Electron affinity, ionisation energy and surface energy of films that contain vanadium

Here are calculated values for 9 films that contain vanadium, covering electron affinity, ionisation energy and surface energy, obtained with PBEsol using VASP.

```
crystal        crystal structure    film  electron affinity (eV)  ionisation energy (eV)  surface energy (J/m²)
V2CdO6(010)                 C2/m   5.3 Å                    4.90                     7.0                    0.7
BiVO4(100)              I4_1/amd   3.7 Å                    4.19                     7.4                    0.4
NbVO5(010)                    Cm   5.6 Å                    4.80                     6.6                    0.5
Na3VO4(100)                I-42m  12.5 Å                    2.92                     5.4                    0.8
MgV2O6(010)                 C2/m   6.9 Å                    4.87                     7.6                    0.5
NbVO4(010)                P2_1/c   4.7 Å                    5.05                     5.1                    1.0
LaYV2O8(100)               I-4m2   3.6 Å                    3.57                     6.9                    0.6
VN(11-20)               wurtzite   5.9 Å                    4.49                     4.5                    1.7
NaLiV2O6(001)               C2/c   5.4 Å                    3.97                     7.1                    0.4
```

As a rough rule in this table, the surface energy is lower for crystals whose ionisation energy is higher, although not every pair follows it. This does not hold for V2CdO6(010) and NbVO5(010): the ionisation energy of V2CdO6(010) is higher (7.0 eV compared with 6.6 eV), but its surface energy is higher, 0.7 J/m² against 0.5 J/m². Likewise, the ionisation energy of MgV2O6(010) is higher than that of NaLiV2O6(001) (7.6 eV compared with 7.1 eV), although its surface energy (0.5 J/m²) is higher than the 0.4 J/m² found for NaLiV2O6(001).